### The calculated formation energy, volume per atom and density of a set of crystals of space group Pmn2_1 that contain oxygen

What follows is a set of 10 crystals of space group Pmn2_1 that contain oxygen, with the formation energy, volume per atom and density of each worked out by calculation with SevenNet-l3i5 in SevenNet 0.13.0. Whether all of these crystals can be made is a question that calculations of this sort leave open. Some have never existed outside a computer.

| crystal | formation energy (eV/atom) | volume per atom (Å³) | density (g/cm³) |
|---|---|---|---|
| BaSrZr2O6 | −3.23 | 14.88 | 5.62 |
| YTaO4 | −3.13 | 22.42 | 4.12 |
| ScTaO4 | −3.12 | 19.91 | 4.03 |
| LaTaO4 | −3.09 | 24.65 | 4.31 |
| ZrNbO4 | −2.81 | 12.83 | 5.35 |
| La2SeSO | −2.64 | 24.40 | 5.51 |
| SiGeO4 | −2.08 | 8.84 | 5.16 |
| SnSiO4 | −1.98 | 10.19 | 5.73 |
| InHO2 | −1.39 | 10.41 | 5.90 |
| Cu2HgSiO4 | −1.16 | 12.60 | 6.92 |

Cu2HgSiO4 has the highest formation energy in the table, −1.16 eV/atom, and BaSrZr2O6 the lowest formation energy, −3.23 eV/atom. Where the density is higher, the formation energy is usually higher as well. The comparison of BaSrZr2O6 with LaTaO4 goes against the trend. With 5.62 g/cm³ to 4.31 g/cm³, BaSrZr2O6 has the higher density, but with −3.23 eV/atom to −3.09 eV/atom, its formation energy is the lower of the two.